## Results for crystals of space group R3, elastic constant C13, density, elastic constant C33 and birefringence

This table covers 15 crystals of space group R3. For each, the elastic constant C13, density, elastic constant C33 and birefringence were computed with PBE. VASP 6.6.1 was used.

```
crystal     C13 (GPa)  density (g/cm³)  C33 (GPa)  birefringence, extraordinary less ordinary index
Hf3Si3N8          100              7.3        387                                            −0.083
Zr3Si3N8           96              4.6        360                                            −0.073
MgZnSi2O6          71              4.4        302                                             0.003
Mg2TiSiO6          80              3.8        284                                            −0.197
ScGa3O6           110              5.5        284                                            −0.047
MgZnSiGeO6         67              4.9        266                                            −0.049
Mg2HfGeO6          82              6.1        254                                             0.037
Mg2SiSnO6          67              4.7        253                                            −0.112
ScAl5N6           112              3.3        252                                             0.062
LiNbTeO6           74              5.1        245                                             0.056
KNaTaNbO6          78              5.5        226                                            −0.062
LaGa2BiO6          62              7.8        185                                            −0.078
ScGa2BiO6          71              6.9        185                                            −0.049
LiNbMoO6           33              4.4        170                                            −0.135
Al3GaS6            50              3.2        169                                             0.041
```

Of all entries, the birefringence of ScAl5N6 is highest (0.062). That of Mg2TiSiO6 is lowest (-0.197). The elastic constant C13 and the birefringence are not related in any clear way here. The elastic constant C13 is almost equal for ScGa3O6 (110 GPa) and ScAl5N6 (112 GPa). The birefringence, however, is -0.047 for ScGa3O6 and 0.062 for ScAl5N6. Of these crystals, 6 contain silicon. Their mean birefringence is -0.085. For the others, it is -0.019.